## Table of net spin moment per atom and mean nearest-neighbour distance for crystals of space group P-4m2

We calculated the net spin moment per atom and mean nearest-neighbour distance of 10 crystals of space group P-4m2 with PBE in VASP 6.6.1, and the table summarizes the results.

```
crystal,net moment per atom (μB),mean nearest-neighbour distance (Å)
Mn3SnO,0.0,2.230
Mn3SnN,0.0,2.123
TiAl2Co2W,0.1,2.490
TiAl2GaAs4,0.1,2.492
HfMo2SnO8,0.3,2.124
TiNb2Co8Mo,0.3,2.483
RbMnCuN2,0.6,2.191
Mn2CuAuAs2,1.1,2.572
LaGdPt2Bi2,1.2,2.968
Mn3Fe3Pt2,2.4,2.641
```

The mean nearest-neighbour distance ranges from 2.123 Å for Mn3SnN to 2.968 Å for LaGdPt2Bi2. The net spin moment per atom and the mean nearest-neighbour distance tend to go together in this table: a larger net spin moment per atom usually comes with a larger mean nearest-neighbour distance. The trend does not hold for RbMnCuN2 and TiAl2GaAs4. The net spin moment per atom is 0.6 μB for RbMnCuN2 and 0.1 μB for TiAl2GaAs4, while the mean nearest-neighbour distance is 2.191 Å and 2.492 Å respectively, so the mean nearest-neighbour distance of RbMnCuN2 is smaller.